Computed minimum direct gap and ionisation energy of selected films with (010) faces

Calculations with r2SCAN in VASP provide the minimum direct gap and ionisation energy of the 12 films with (010) faces compiled below. Geometries were taken from a prior relaxation with PBE.

| crystal | crystal structure | film | minimum direct gap (eV) | ionisation energy (eV) |
|---|---|---|---|---|
| ZrHfO4(010) | P2_1/m | 7.2 Å | 4.1 | 6.2 |
| SnPbTeS(010) | Cm | 4.4 Å | 1.6 | 4.9 |
| GeSnO4(010) | Pmn2_1 | 9.3 Å | 2.0 | 8.6 |
| Ge2TeS(010) | Cm | 6.0 Å | 1.2 | 5.2 |
| Al2O3(010) | Pnnm | 14.6 Å | 3.8 | 7.8 |
| GePbO4(010) | Cmmm | 13.7 Å | 0.3 | 7.7 |
| Sn2Sb2Se5(010) | Cm | 5.9 Å | 1.4 | 5.0 |
| HfO2(010) | P2_1/c | 5.2 Å | 2.4 | 4.1 |
| Si2Ge(010) | Imm2 | 17.7 Å, H-capped | 1.1 | 4.7 |
| CuSbSe2(010) | Pnma | 6.1 Å | 1.0 | 5.1 |
| Pb5TeS4(010) | C2/m | 8.6 Å | 1.6 | 4.9 |
| Nb2Se3(010) | P2_1/m | 3.4 Å | 0.2 | 4.8 |

- Among the entries, the largest minimum direct gap belongs to ZrHfO4(010), at 4.1 eV, and the smallest to Nb2Se3(010), at 0.2 eV.
- Sorting the crystals by minimum direct gap does not produce any clear ordering in ionisation energy.
- The mean minimum direct gap is 2.5 eV among the 5 crystals that contain oxygen and 1.2 eV among the remainder.